# Crystals that contain silicon: Fermi velocities

The Fermi velocities given here for 12 crystals that contain silicon came from PBEsol calculations run in GPAW 26.7.0. The crystal structures had been relaxed with PBE before these calculations. No calculation was needed for the mean atomic mass, which followed from the formula.

| crystal | mean Fermi velocity (×10⁵ m/s) | mean atomic mass (u) |
|---|---|---|
| PtSi (wurtzite) | 9.607 | 111.58 |
| PtSi (rock salt) | 9.285 | 111.58 |
| WSi2 (P6/mmm) | 8.005 | 80.00 |
| TaNbSi2 (Cmmm) | 7.346 | 82.51 |
| NiSi (CsCl type) | 6.869 | 43.39 |
| TaVSi2 (Cmmm) | 5.117 | 72.02 |
| WSi2 (fluorite) | 4.849 | 80.00 |
| WSiC2 (P3m1) | 4.545 | 58.99 |
| ZrTiSi2 (Pmm2) | 4.239 | 48.82 |
| TiNiSi2 (P4/mmm) | 4.176 | 40.68 |
| TiNbSiC (R3m) | 4.066 | 45.22 |
| TiVSi2 (Pmmm) | 3.607 | 38.74 |

In most pairs of crystals, the one with the higher Fermi velocity also had the higher mean atomic mass. An example that did not follow was NiSi against WSiC2. The Fermi velocity was 6.869 ×10⁵ m/s for NiSi and 4.545 ×10⁵ m/s for WSiC2, yet the mean atomic mass of NiSi (43.39 u) was lower than that of WSiC2 (58.99 u).

The 4 crystals that contain titanium had a mean Fermi velocity of 4.022 ×10⁵ m/s, the others one of 6.953 ×10⁵ m/s. The Fermi velocity was highest for PtSi (wurtzite) and lowest for TiVSi2, with values of 9.607 ×10⁵ m/s and 3.607 ×10⁵ m/s.